### Computed distance to the site's neighbours and change in volume per atom for a set of point defects in crystals that contain indium

Here we look at 12 point defects in crystals that contain indium. For each of them the table gives the distance to the site's neighbours and change in volume per atom, calculated with PET-OMAD-S in UPET.

| crystal | crystal structure | defect | mean distance to neighbours (Å) | change in volume (%) |
|---|---|---|---|---|
| CaIn2 | P6_3/mmc | Sc-doped, cell of 36 atoms | 3.42 | −1.29 |
| In | fcc | Hg-doped, cell of 27 atoms | 3.29 | −0.36 |
| AlInAs2 | P-3m1 | 25% Sn | 3.08 | 6.84 |
| Ti2InN | P6_3/mmc | Sn-doped, cell of 32 atoms | 3.00 | −0.04 |
| Ta6In5 | P6_3/mmc | Ag-doped, cell of 44 atoms | 2.93 | −0.28 |
| GaInSe2 | Pmn2_1 | 12.5% Pb | 2.84 | −1.07 |
| AlInPt | I-4m2 | 25% Ag, +3.6% biaxial strain in the (001) plane | 2.78 | 1.11 |
| In2Pt | antifluorite | 25% Mg | 2.75 | −1.42 |
| In7Sb3As4 | C2 | Ge-doped, cell of 28 atoms | 2.61 | −1.33 |
| GaIn2As3 | P3m1 | Si-doped, cell of 36 atoms | 2.54 | −0.21 |
| InCuSe2 | I-42d | Pt-doped, cell of 32 atoms | 2.45 | −1.94 |
| Al2InN3 | P3m1 | Ge-doped, cell of 36 atoms | 1.92 | 0.94 |

Of all the crystals listed, Sc-doped CaIn2 has the largest distance to the site's neighbours, at 3.42 Å. The smallest distance to the site's neighbours belongs to Ge-doped Al2InN3, at 1.92 Å. For these crystals the distance to the site's neighbours does not follow the change in volume per atom in any clear way.